The table below lists the net spin moment per atom and degree of spin polarisation near the Fermi level of 7 crystals that contain manganese, calculated with LDA (VWN) in FLEUR MaX-R8.1. Structural relaxation was carried out separately, using PBEsol, before the properties were calculated. The mean atomic mass in the table is not a calculated result but follows directly from the chemical formula.

| crystal | structure | net moment per atom (μB) | degree of spin polarisation (%) | mean atomic mass (u) |
|---|---|---|---|---|
| Mn3Fe3Sn2 | P4mm | 1.600 | 21 | 71.2 |
| MnCoO3 | R-3 | 1.067 | 34 | 32.4 |
| LaMnAg2 | P4/mmm | 1.021 | 22 | 102.4 |
| MnFe3 | P2/m | 1.696 | 37 | 55.6 |
| MnFe3Ni4 | P2/m | 1.374 | 22 | 57.2 |
| MnNi2Sb | Heusler | 0.958 | 9 | 73.5 |
| MnCo2Ni5 | Cmmm | 1.081 | 30 | 58.3 |

The mean atomic mass and the degree of spin polarisation near the Fermi level broadly move in opposite directions: crystals with a higher mean atomic mass mostly show a lower degree of spin polarisation near the Fermi level. The tendency does not hold for LaMnAg2 and Mn3Fe3Sn2. The mean atomic mass is 102.4 u for LaMnAg2 and 71.2 u for Mn3Fe3Sn2, while the degree of spin polarisation near the Fermi level is 22 % and 21 % respectively, so the degree of spin polarisation near the Fermi level of LaMnAg2 is higher. In terms of degree of spin polarisation near the Fermi level, the extremes are MnFe3 (37 %) and MnNi2Sb (9 %). The 3 crystals that contain nickel have a mean degree of spin polarisation near the Fermi level of 20 %, compared with 28 % for the rest.